Crystals of space group Pmmm that contain silicon: lattice parameter a, formation energy and density

Calculated with PBEsol in VASP, the lattice parameter a, formation energy and density of 7 crystals of space group Pmmm that contain silicon are collected in the table below. From the formula alone follows the mean atomic mass, which is therefore not a calculated quantity.

| crystal | a (Å) | formation energy (eV/atom) | density (g/cm³) | mean atomic mass (u) |
|---|---|---|---|---|
| ZrTi2VSi4 | 3.588 | −0.5115 | 4.96 | 43.8 |
| HfTi7Si8 | 3.642 | −0.6013 | 5.29 | 46.1 |
| ZrSiGeSnO8 | 3.008 | −2.2850 | 5.66 | 36.6 |
| ZrHfTi2Si4 | 3.740 | −0.5735 | 6.31 | 59.7 |
| ZrNbMo2Si4 | 3.439 | −0.2951 | 6.64 | 61.0 |
| ZrHfSi2 | 3.827 | −0.5894 | 7.83 | 81.5 |
| CoPt3Si8 | 3.937 | −0.5435 | 8.02 | 72.4 |

The lattice parameter a ranges from 3.008 Å for ZrSiGeSnO8 to 3.937 Å for CoPt3Si8. Where the lattice parameter a is larger, the mean atomic mass is usually higher too. With a lattice parameter a of 3.642 Å, HfTi7Si8 exceeds ZrNbMo2Si4 (3.439 Å) in this respect, yet the mean atomic mass of HfTi7Si8, 46.1 u, is lower than that of ZrNbMo2Si4, 61.0 u.